## Calculated values of formation energy and minimum direct gap for crystals of space group R32 that contain oxygen

This table holds calculated values, not measured ones: the formation energy and minimum direct gap of 9 crystals of space group R32 that contain oxygen, obtained with PBEsol in VASP 6.6.1. The mean atomic mass is not a result of the calculations. It follows from the formula.

| crystal | formation energy (eV/atom) | mean atomic mass (u) | minimum direct gap (eV) |
|---|---|---|---|
| YAl2BO6 | -2.76 | 25.0 | 3.581 |
| CaTiCo2O6 | -1.95 | 30.2 | 0.288 |
| SrSc2B2O7 | -3.02 | 25.9 | 4.559 |
| LaAl2BO6 | -2.70 | 30.0 | 3.089 |
| SrZrAl2O6 | -3.13 | 32.9 | 3.567 |
| SrTiAl2O6 | -2.93 | 28.5 | 1.961 |
| SrHfAl2O6 | -3.14 | 41.6 | 3.739 |
| NaLiTa2O6 | -2.73 | 48.8 | 3.037 |
| MgSnO3 | -2.19 | 38.2 | 2.354 |

- The largest minimum direct gap in the table belongs to SrSc2B2O7, at 4.559 eV, and the smallest to CaTiCo2O6, at 0.288 eV.
- Crystals with a higher formation energy mostly have a smaller minimum direct gap.
- Compare LaAl2BO6 with SrTiAl2O6. Although LaAl2BO6 has the higher formation energy, -2.70 eV/atom against -2.93 eV/atom, its minimum direct gap of 3.089 eV is larger than that of SrTiAl2O6, 1.961 eV.
- The series SrTiAl2O6 1.961 eV, SrZrAl2O6 3.567 eV, SrHfAl2O6 3.739 eV differs in a single element, taken from successive rows of one group, and the minimum direct gap grows from each member to the next.